# Minimum optical phonon frequency and mean nearest-neighbour distance across a set of crystals that contain sulfur

For this exercise we calculated the minimum optical phonon frequency and mean nearest-neighbour distance of 15 crystals that contain sulfur with LDA, using VASP 6.6.1, and collected the results in the table.

```
crystal	structure	min. optical phonon at Γ (cm⁻¹)	mean nearest-neighbour distance (Å)
GeSeS	P3m1	141.25	2.47
Mg2SeS	R-3m	140.74	2.62
MgZn2S3	Imm2	85.63	2.32
Pb2SeS	R-3m	59.44	2.96
PbSnS2	R-3m	54.90	2.87
MgWS4	P2/c	48.29	2.31
CdS	wurtzite	41.78	2.50
WMoTe2S2	P-6m2	27.50	2.55
Na3PS4	P-42_1c	19.36	2.32
NaLi3S2	Fd-3m	-26.53	2.39
NaAg3S2	Fd-3m	-27.30	2.49
ZrHf2TiS8	P-42m	-33.91	2.43
GaIn3S4	I-42m	-44.49	2.52
ZrHfS4	Pmmn	-67.89	2.51
GeSnS2	P4/mmm	-146.40	2.76
```

In this table the mean nearest-neighbour distance and the minimum optical phonon frequency show no clear relation to each other. The 3 crystals that contain selenium have a mean minimum optical phonon frequency of 113.81 cm⁻¹, the others one of −5.76 cm⁻¹. Negative values in the phonon table are how imaginary frequencies are written. If a structure has one, we conclude that it is not stable in this form.